# Crystals of space group F-43m that contain iridium: volume per atom, formation energy and net spin moment per atom

Below are volume per atom, formation energy and net spin moment per atom of 7 crystals of space group F-43m that contain iridium. None of the values is measured. They were computed in VASP with PBE. Mean atomic mass is derived from the formula. It is not an output of the calculations. PBE usually gives volumes slightly larger than measured. Densities therefore come out slightly too low.

\begin{tabular}{lrrrr}
\hline
crystal & mean atomic mass (u) & volume per atom (Å³) & formation energy (eV/atom) & net moment per atom (μB) \\
\hline
AlCoNiIr & 84.21 & 12.5 & -0.32 & 0.56 \\
AlCoCuIr & 85.42 & 12.7 & -0.26 & 0.27 \\
VFeIrGe & 92.91 & 13.3 & -0.22 & 0.48 \\
ScVIr6B & 140.00 & 14.1 & -0.56 & 0.05 \\
AlCoAgIr & 96.50 & 14.2 & 0.01 & 0.31 \\
CrCoIrPb & 127.59 & 15.6 & 0.37 & 1.01 \\
Hf4NiIr & 160.81 & 18.8 & -0.56 & 0.00 \\
\hline
\end{tabular}

The net spin moment per atom and the formation energy tend to rise together. Crystals with a larger net spin moment per atom mostly have a higher formation energy. Compare AlCoNiIr with AlCoAgIr. The net spin moment per atom of AlCoNiIr is larger, at 0.56 μB against 0.31 μB. The formation energy of AlCoNiIr is lower, at -0.32 eV/atom against 0.01 eV/atom. This breaks the trend. The net spin moment per atom spans from 0.00 μB for Hf4NiIr to 1.01 μB for CrCoIrPb. The 4 crystals that contain cobalt have a mean net spin moment per atom of 0.54 μB. The others average 0.18 μB.